### How crystals of three elements compare in net spin moments per atom

For 7 crystals of three elements, we calculated the net spin moments per atom with AM05, using Elk, and gathered the results in the table. The atomic positions and cell shapes come from an earlier relaxation with PBEsol. One property here is not a result of the calculations at all: the mean atomic mass follows from the formula alone.

```
crystal,structure,net moment per atom (μB),mean atomic mass (u)
Fe2CoNi,P4/mmm,1.805,57.3
GdCo3B2,P6/mmm,1.158,59.3
Mn3InN,Pm-3m,0.656,58.7
CrNiSe2,P-3m1,0.580,67.2
Co3InN,Pm-3m,0.501,61.1
AlFe2Sn,Heusler,0.086,64.3
Mn2TeSe,P-6m2,0.000,79.1
```

A higher mean atomic mass mostly comes with a smaller net spin moment per atom. Compare GdCo3B2 with Mn3InN. GdCo3B2 has a higher mean atomic mass, 59.3 u against 58.7 u, and still its net spin moment per atom, at 1.158 μB, is larger than that of Mn3InN, at 0.656 μB.